Below are 8 crystals that contain bismuth. The columns give their elastic constant C44, Young's modulus and formation energy. These values come from PBEsol calculations in the unnamed plane-wave code. The mean atomic mass is not a calculated result. It follows from the formula.

| crystal | structure | C44 (GPa) | Young's modulus (GPa) | mean atomic mass (u) | formation energy (eV/atom) |
|---|---|---|---|---|---|
| MgGeBi2 | I-42d | 16 | 31 | 128.7 | 0.11 |
| Al4Bi3Sb | I4mm | 19 | 40 | 107.1 | 0.08 |
| InBi | zinc blende | 19 | 38 | 161.9 | 0.05 |
| Ga4CdBi4S | R3m | 18 | 56 | 125.9 | -0.06 |
| AuBi | NiAs type | 28 | 58 | 203.0 | -0.06 |
| Al2GaBiAs2 | P3m1 | 27 | 77 | 80.4 | -0.15 |
| In2CuBiSe2 | I-4m2 | 17 | 40 | 110.0 | -0.18 |
| Li4InAg2Bi | R3m | 19 | 51 | 70.9 | -0.34 |

The highest Young's modulus belongs to Al2GaBiAs2, with 77 GPa. The lowest belongs to MgGeBi2, with 31 GPa. Crystals with a higher elastic constant C44 mostly have a higher Young's modulus as well. This is a tendency, not a strict rule. An exception: Al4Bi3Sb has an elastic constant C44 of 19 GPa, above the 18 GPa of Ga4CdBi4S. Its Young's modulus, 40 GPa, is lower than the 56 GPa of Ga4CdBi4S.